The 19 crystals that contain nickel in the table come with their density and volume per atom. These are RPBE results from SIESTA 5.4.2. The mean atomic mass is not a calculated result. It follows from the formula.

\begin{tabular}{lrrr}
\hline
crystal & mean atomic mass (u) & density (g/cm³) & volume per atom (Å³) \\
\hline
Ni3IrSn4 (R3m) & 105.4 & 9.7 & 18.119 \\
NiPtSi (Amm2) & 94.0 & 11.5 & 13.584 \\
NiPtSi (Pm) & 94.0 & 11.6 & 13.419 \\
YNiSb (half-Heusler) & 89.8 & 6.9 & 21.746 \\
InNi2Sb (Pmn2\_1) & 88.5 & 8.4 & 17.550 \\
NiPd3Pt4Si8 (Pm) & 86.4 & 9.5 & 15.181 \\
NiPdPt2Si4 (Pm) & 83.5 & 9.3 & 14.836 \\
Ni3SnPbS2 (R-3m) & 80.9 & 7.2 & 18.614 \\
Co3Ni3WMo (P3m1) & 79.1 & 10.9 & 11.998 \\
HfNi2Si2 (I4/mmm) & 70.4 & 8.4 & 13.916 \\
Fe2Ni9Pt (P4/mmm) & 69.6 & 9.8 & 11.798 \\
NiPtRuSi6 (Imm2) & 58.2 & 6.3 & 15.224 \\
Ni2SiGe (Pmc2\_1) & 54.5 & 6.8 & 13.321 \\
TiAlNi2 (Heusler) & 48.1 & 6.1 & 13.018 \\
NiS (P4\_2/m) & 45.4 & 5.0 & 15.030 \\
NiSi (Pnma) & 43.4 & 5.8 & 12.505 \\
NiSi (Pmmn) & 43.4 & 6.0 & 11.936 \\
RbNiF3 (cubic perovskite) & 40.2 & 4.5 & 14.722 \\
CoNi3Si8 (Cmmm) & 38.3 & 4.7 & 13.511 \\
\hline
\end{tabular}

The mean atomic mass tends to follow the density. Higher values of one mostly come with higher values of the other. An example against the trend: Fe2Ni9Pt has a density of 9.8 g/cm³, YNiSb one of 6.9 g/cm³. The mean atomic mass of Fe2Ni9Pt is 69.6 u, which is lower than 89.8 u for YNiSb. Fe2Ni9Pt has the lighter atoms of the two. It is still the denser one. The atoms of YNiSb each occupy 21.746 Å³, compared with 11.798 Å³ for Fe2Ni9Pt. The extra room per atom is the whole reason YNiSb is less dense.